Table of density of states near the Fermi level, maximum zone-centre phonon frequency without LO shift and band gap for crystals that contain selenium

Here 15 crystals that contain selenium are listed with density of states near the Fermi level, maximum zone-centre phonon frequency without LO shift and band gap. These values were calculated in the unnamed code with r2SCAN.

| crystal | structure | DOS within 0.2 eV of the Fermi level (states/eV per atom) | max. phonon at Γ, no LO shift (cm⁻¹) | band gap (eV) |
|---|---|---|---|---|
| IrSe2 | rutile | 1.12 | 281.94 | 0.0 |
| KNi2Se2 | I4/mmm | 1.12 | 226.48 | 0.0 |
| VSe | WC type | 0.87 | 302.41 | 0.0 |
| ThSe | rock salt | 0.70 | 185.31 | 0.0 |
| AlWSe4 | Cmmm | 0.65 | 353.60 | 0.0 |
| NiSe | P4_2/mmc | 0.53 | 313.23 | 0.0 |
| InSe | rock salt | 0.48 | 91.92 | 0.0 |
| ZrSe | NiAs type | 0.38 | 218.66 | 0.0 |
| Pd3Se2 | R32 | 0.36 | 212.66 | 0.0 |
| CaCuGeSe3 | P-6 | 0.30 | 269.55 | 0.0 |
| ZnSe | rock salt | 0.27 | 51.70 | 0.0 |
| Cu2GeSe3 | Imm2 | 0.13 | 269.74 | 0.0 |
| P2SeO2 | I4/mmm | 0.11 | 477.38 | 0.0 |
| ZrSe | WC type | 0.09 | 234.99 | 0.0 |
| CdSnTeSe | P3m1 | 0.04 | 149.09 | 0.0 |

The maximum zone-centre phonon frequency without LO shift ranges from 51.70 cm⁻¹ for ZnSe to 477.38 cm⁻¹ for P2SeO2. Sorting the table by the density of states near the Fermi level does not bring the maximum zone-centre phonon frequencies without LO shift into any clear order.